Calculations with BLYP+D4, performed in the unnamed plane-wave code, provide the density and volume per atom of 6 crystals that contain tantalum, which are shown in the table. The mean atomic mass is derived from the composition given by the formula, not from any calculation.

| crystal | density (g/cm³) | mean atomic mass (u) | volume per atom (Å³) |
|---|---|---|---|
| Ta2O5 (I4/mmm) | 5.4 | 63.1 | 19.3 |
| KTaO3 (cubic perovskite) | 6.8 | 53.6 | 13.1 |
| TaN (WC type) | 14.7 | 97.5 | 11.0 |
| TaS2 (CdI2 type) | 7.0 | 81.7 | 19.5 |
| TaN (rock salt) | 15.0 | 97.5 | 10.8 |
| TaC (rock salt) | 14.2 | 96.5 | 11.3 |

- Among the crystals in the table, TaS2 has the largest volume per atom, at 19.5 Å³, and TaN (rock salt) the smallest, at 10.8 Å³.
- A larger volume per atom usually goes together with a lower density in this table.
- A case that does not fit is that of TaS2 and Ta2O5. The volume per atom is 19.5 Å³ for TaS2 and 19.3 Å³ for Ta2O5, and the density is 7.0 g/cm³ and 5.4 g/cm³, so the crystal with the larger volume per atom here has the higher density.
- Despite its larger volume per atom, TaS2 has the higher density. Its atoms have a mean mass of 81.7 u, while those of Ta2O5 have a mean mass of 63.1 u, and this difference accounts for the result.